The table below lists the ionisation energy and minimum direct gap of 10 films that contain oxygen, all calculated with rSCAN in VASP. The structures used here were relaxed beforehand with PBE.

```
crystal,crystal structure,film,ionisation energy (eV),minimum direct gap (eV)
MgZnO2(11-20),R-3m,9.1 Å,5.130,1.543
LiO(11-20),P6_3/mmc,7.9 Å,4.901,2.364
ZnBeO2(11-20),P3m1,7.4 Å,6.317,2.929
Y2O3(010),Pbcn,5.8 Å,5.684,3.222
MgO(10-10),P6_3/mmc,12.2 Å,5.587,3.599
SiGeO4(100),Cmmm,6.1 Å,8.675,3.700
HfO2(001),Pbca,15.3 Å,7.640,4.143
ZrO2(100),I4_1/amd,10.1 Å,6.847,4.420
BaWO4(001),I4_1/a,9.7 Å,7.332,4.824
LiBO2(110),I-42d,8.9 Å,6.923,6.519
```

At the upper end of the minimum direct gap range is LiBO2(110), with 6.519 eV. At the lower end is MgZnO2(11-20), with 1.543 eV. On the whole, ionisation energy and minimum direct gap rise together here: a higher ionisation energy usually comes with a larger minimum direct gap. One exception is SiGeO4(100). Its ionisation energy is higher than that of LiBO2(110) (8.675 eV against 6.923 eV), yet its minimum direct gap is smaller (3.700 eV against 6.519 eV). ZnBeO2(11-20) and MgO(10-10) form another exception. The ionisation energy of ZnBeO2(11-20) is 6.317 eV and that of MgO(10-10) is 5.587 eV, so ZnBeO2(11-20) has the higher ionisation energy of the two. Its minimum direct gap, however, is smaller: 2.929 eV for ZnBeO2(11-20) against 3.599 eV for MgO(10-10). Similar ionisation energy does not guarantee similar minimum direct gap: ZrO2(100) has 6.847 eV and 4.420 eV, while LiBO2(110) has 6.923 eV and 6.519 eV.